Calculated maximum shift of a host atom and outward shift of the neighbours for 17 point defects in crystals that contain germanium follow. Method: PBEsol, program: GPAW.

```
crystal,crystal structure,defect,max. shift of a host atom (Å),mean outward shift of neighbours (Å)
SiGe5Sn2,P3m1,"Ge vacancy (site 5 of 5), −2.4% biaxial strain in the (0001) plane, cell of 31 atoms",1.92,-0.538
Si5Ge2C3,C2,"C vacancy (site 1 of 2), cell of 29 atoms",1.24,-0.180
Si4Ge3Sn,Pmm2,"Sn vacancy, cell of 31 atoms",0.66,-0.448
Si5Ge2C,Pmm2,"Si vacancy (site 2 of 3), cell of 31 atoms",0.55,-0.299
Si4Ge7Sn,P3m1,"Ge vacancy (site 2 of 7), cell of 35 atoms",0.51,-0.450
Si9Ge,I-4,"Si vacancy (site 2 of 3), cell of 39 atoms",0.51,-0.382
Ge7Pb,P3m1,"Ge vacancy (site 3 of 7), cell of 31 atoms",0.45,-0.432
Ge2PBr,–,"P-on-Br antisite, sheet, cell of 32 atoms",0.45,-0.417
ScGeBiTe4,–,"Bi-on-Sc antisite, sheet, cell of 28 atoms",0.27,0.156
WSiGe,I4mm,"Si vacancy, cell of 26 atoms",0.22,-0.016
SnGeSiC,P3m1,"Sn-on-Si antisite, cell of 36 atoms",0.20,0.175
Si7Ge,P-43m,"Ge vacancy, cell of 31 atoms",0.20,-0.203
Si3Ge3N8,P-6,"Ge vacancy, cell of 27 atoms",0.19,0.025
Si3GeSn2,P3m1,"Sn-on-Ge antisite, cell of 24 atoms",0.15,0.117
TaGe2,P6_222,"Ta vacancy, cell of 26 atoms",0.14,-0.058
HfTa2Ge6,C222,"Ta vacancy, cell of 35 atoms",0.13,-0.057
SiGe2,F222,"Si-on-Ge antisite (next to 2 Ge and 2 Si), −1% biaxial strain in the (110) plane, cell of 30 atoms",0.04,-0.040
```

Outward shift of the neighbours ranges from -0.538 Å for the Ge vacancy in SiGe5Sn2 to 0.175 Å for the Sn-on-Si antisite in SnGeSiC. Outward shift of the neighbours and maximum shift of a host atom tend to move in opposite directions: where outward shift of the neighbours is larger, maximum shift of a host atom is usually smaller. The Bi-on-Sc antisite in ScGeBiTe4 and the Ta vacancy in TaGe2 go against this tendency. The Bi-on-Sc antisite in ScGeBiTe4 has the larger outward shift of the neighbours (0.156 Å against -0.058 Å), yet its maximum shift of a host atom is larger: 0.27 Å against 0.14 Å.